This table covers lattice parameter b, density and mean nearest-neighbour distance for 20 crystals of space group Pm that contain sulfur. The numbers come from calculations. They were run in VASP with PBE+D3(BJ). One column is not computed: the mean atomic mass. It is taken from the formula.

| crystal | mean atomic mass (u) | b (Å) | density (g/cm³) | mean nearest-neighbour distance (Å) |
|---|---|---|---|---|
| Bi2Sb2TeSe4S | 113.70 | 4.10 | 6.79 | 2.8297 |
| W3MoTe4S4 | 107.18 | 3.31 | 8.35 | 2.5450 |
| Ta2ReMoTe4S4 | 106.89 | 3.38 | 8.43 | 2.5152 |
| ReWTeSeS2 | 106.79 | 3.22 | 9.13 | 2.4696 |
| NbW3Se6S2 | 98.53 | 3.28 | 8.40 | 2.5007 |
| VReTe2S2 | 92.75 | 3.16 | 7.64 | 2.4581 |
| Sn4TeSe6S | 92.36 | 3.84 | 5.88 | 2.7200 |
| Mo4Te3Se3S2 | 88.97 | 3.30 | 7.07 | 2.5555 |
| Ti2W2Se7S | 87.36 | 3.33 | 7.21 | 2.5084 |
| NbW3Se3S5 | 86.80 | 3.23 | 7.77 | 2.4479 |
| BiSb3S4Br4 | 85.18 | 3.96 | 5.38 | 2.6858 |
| GeSn3Se7S | 84.47 | 3.77 | 5.75 | 2.6319 |
| Zr4TeSe6S | 83.20 | 3.67 | 5.59 | 2.6639 |
| Ga4Te2SeS | 80.64 | 3.90 | 5.06 | 2.4736 |
| WMo3Se4S4 | 76.32 | 3.21 | 6.82 | 2.4421 |
| Mo4Se3S5 | 65.08 | 3.20 | 5.94 | 2.4308 |
| MoSnSeS3 | 64.97 | 3.47 | 5.25 | 2.5036 |
| Zr4Se3S5 | 63.51 | 3.59 | 4.65 | 2.5540 |
| GaAsSe2S2 | 61.12 | 3.46 | 4.90 | 2.4629 |
| TiSnSeS3 | 56.95 | 3.54 | 4.45 | 2.4912 |

Among these crystals, Bi2Sb2TeSe4S has the largest lattice parameter b. VReTe2S2 has the smallest one. Compare the mean nearest-neighbour distance with the lattice parameter b. Crystals with a larger mean nearest-neighbour distance mostly have a larger lattice parameter b too. This is a tendency, not a rule. Not every pair fits. Mo4Te3Se3S2 has the larger mean nearest-neighbour distance, 2.5555 Å compared with 2.4736 Å for Ga4Te2SeS. Its lattice parameter b, 3.30 Å, is smaller than the 3.90 Å of Ga4Te2SeS. Averages help here. The 6 crystals that contain tungsten reach a mean lattice parameter b of 3.26 Å. The rest give a mean of 3.60 Å.